# Calculated gap between filled and empty levels and maximum atomic spin moment of point defects in crystals that contain oxygen

The table lists the gap between filled and empty levels and maximum atomic spin moment of 9 point defects in crystals that contain oxygen. We calculate all values with PBE in CP2K 2026.2. The geometries stem from an earlier relaxation at the LDA level.

| crystal | crystal structure | defect | gap between filled and empty levels (eV) | max. spin moment of an atom (μB) |
|---|---|---|---|---|
| Rb3TaO8 | I-42m | N-doped, cell of 24 atoms | 1.6 | 0.745 |
| Li2Si2O5 | Ccc2 | N-doped, cell of 36 atoms | 1.0 | 0.803 |
| Al3GaO6 | R3 | Sn-doped, cell of 40 atoms | 0.1 | 0.735 |
| NaCNO | R3m | Hg-doped, cell of 32 atoms | 0.1 | 0.693 |
| Al2O3 | R-3 | Al vacancy (site 2 of 3), cell of 39 atoms | 0.0 | 0.343 |
| La2AlGaO6 | C2/m | Ga vacancy, cell of 39 atoms | 0.0 | 0.315 |
| ScAlGaInO6 | R3 | Zn-doped, cell of 40 atoms | 0.0 | 0.144 |
| Sc2AlInO6 | R3 | Ti-doped, cell of 40 atoms | 0.0 | 0.755 |
| Mg2TiGeO6 | R3 | Mg vacancy (site 1 of 2), cell of 39 atoms | 0.0 | 0.248 |

- A larger gap between filled and empty levels mostly goes with a larger maximum atomic spin moment in this set.
- Compared with Ti-doped Sc2AlInO6, Hg-doped NaCNO has a larger gap between filled and empty levels (0.1 eV against 0.0 eV), yet a smaller maximum atomic spin moment (0.693 μB against 0.755 μB), contrary to the trend.
- With 0.803 μB, N-doped Li2Si2O5 reaches the largest maximum atomic spin moment of the set. Zn-doped ScAlGaInO6 marks the other end with 0.144 μB.